Computed formation energy, minimum direct gap and mean nearest-neighbour distance for crystals of 5 elements

The table below lists the formation energy, minimum direct gap and mean nearest-neighbour distance of 7 crystals of 5 elements, calculated with r2SCAN in VASP.

| crystal | structure | formation energy (eV/atom) | minimum direct gap (eV) | mean nearest-neighbour distance (Å) |
|---|---|---|---|---|
| PbP2H5CI3 | Amm2 | -0.078 | 1.6 | 1.89 |
| YScAlInN4 | Cm | -1.253 | 2.2 | 2.13 |
| RbCdCO3F | P-6m2 | -1.903 | 2.4 | 1.79 |
| CsNaYTlCl6 | F-43m | -2.206 | 4.9 | 2.85 |
| KSrGeO3F | P-6m2 | -2.367 | 3.3 | 2.03 |
| RbZn2BO3F2 | R32 | -2.376 | 4.5 | 1.77 |
| NaSrCO3F | P-6m2 | -2.511 | 4.2 | 1.81 |

In most cases, a larger minimum direct gap is accompanied by a lower formation energy. The tendency does not hold for CsNaYTlCl6 and NaSrCO3F. The minimum direct gap is 4.9 eV for CsNaYTlCl6 and 4.2 eV for NaSrCO3F, but the formation energy of CsNaYTlCl6, -2.206 eV/atom, is higher than the -2.511 eV/atom of NaSrCO3F. Among the 4 crystals that contain fluorine, the formation energy averages -2.289 eV/atom, whereas the remaining crystals average -1.179 eV/atom.